## A table of mean nearest-neighbour distance, band gap, longitudinal speed of sound and shear modulus for crystals that contain zirconium

The table below lists mean nearest-neighbour distance, band gap, longitudinal speed of sound and shear modulus for 12 crystals that contain zirconium. All values were calculated with LDA in VASP 6.6.1.

```
crystal            structure  mean nearest-neighbour distance (Å)  band gap (eV)  longitudinal speed of sound (km/s)  shear modulus (GPa)
ZrGe               rock salt                                2.688           0.00                               5.332                54.19
ZrTiNi2Ge2             P-4m2                                2.445           0.67                               6.266                90.77
ZrC                rock salt                                2.324           0.00                               8.404               176.47
ZrHfN2                P4/mmm                                2.248           0.00                               6.963               173.44
Ba2ZrPbO6              Fm-3m                                2.245           2.60                               5.945                83.67
PbZrO3      cubic perovskite                                2.227           2.34                               5.978                86.10
Sr2ZrPbO6             P4/mmm                                2.225           2.11                               6.307                79.80
SrZrO3      cubic perovskite                                2.221           3.29                               7.513                98.62
BaSrZrSnO6             F-43m                                2.213           4.47                               6.892                98.55
Sr2ZrSnO6              Fm-3m                                2.194           4.36                               7.135                95.99
ZrTiN2                P4/mmm                                2.184           0.00                               8.957               178.27
Zr3HfO8                 C222                                2.046           3.96                               6.566                39.53
```

In this set, the longitudinal speed of sound spans 5.332 km/s (ZrGe) to 8.957 km/s (ZrTiN2). Crystals with a higher longitudinal speed of sound tend to have a higher shear modulus as well.

Compare Zr3HfO8 and Ba2ZrPbO6: the longitudinal speed of sound is higher for Zr3HfO8 (6.566 km/s against 5.945 km/s), while the shear modulus of Zr3HfO8 is lower (39.53 GPa against 83.67 GPa). Another counterexample comes from Sr2ZrPbO6 and PbZrO3. Although Sr2ZrPbO6 shows the higher longitudinal speed of sound of the two, at 6.307 km/s against 5.978 km/s, its shear modulus is lower, with 79.80 GPa for Sr2ZrPbO6 and 86.10 GPa for PbZrO3. On average, the longitudinal speed of sound is 6.077 km/s for the 3 crystals that contain lead and 7.114 km/s for the others. A similar longitudinal speed of sound does not mean a similar shear modulus: ZrHfN2 and BaSrZrSnO6 have 6.963 km/s and 6.892 km/s, but 173.44 GPa and 98.55 GPa.